For 13 crystals that contain oxygen, the band gaps were calculated with PW91 using Quantum ESPRESSO, and the results are given below. Before these calculations, all structures had been relaxed with r2SCAN. Unlike the other columns, the mean atomic mass comes directly from the formula, not from the calculations.

| crystal | structure | band gap (eV) | mean atomic mass (u) |
|---|---|---|---|
| SiO2 | C2/c | 5.9 | 20.03 |
| HfO2 | I4_1/amd | 4.6 | 70.16 |
| MgHf2ZnO6 | R3 | 4.6 | 54.27 |
| HfSiO4 | P-3m1 | 4.0 | 45.10 |
| TaAlSiGeO8 | I-4m2 | 3.8 | 36.39 |
| TiSiO4 | P-3m1 | 3.3 | 23.32 |
| NaLaTi2O6 | P4/mmm | 2.0 | 35.36 |
| Ba2BiSbO6 | R-3 | 1.9 | 70.14 |
| Sr2Ti3PbO9 | P4/mmm | 1.9 | 44.67 |
| HfSi2GeO8 | Pmmm | 1.8 | 36.27 |
| Ba2BiSbO6 | Fm-3m | 1.8 | 70.14 |
| Cu2O | Pn-3m | 0.6 | 47.70 |
| In3Cu5O4 | Cm | 0.0 | 60.52 |

The data give no sign of a clear connection between band gap and mean atomic mass. Averaged over the 5 crystals that contain silicon, the band gap is 3.8 eV, compared with 2.2 eV for the rest. Of all entries, SiO2 has the largest band gap, 5.9 eV, and In3Cu5O4 the smallest, 0.0 eV.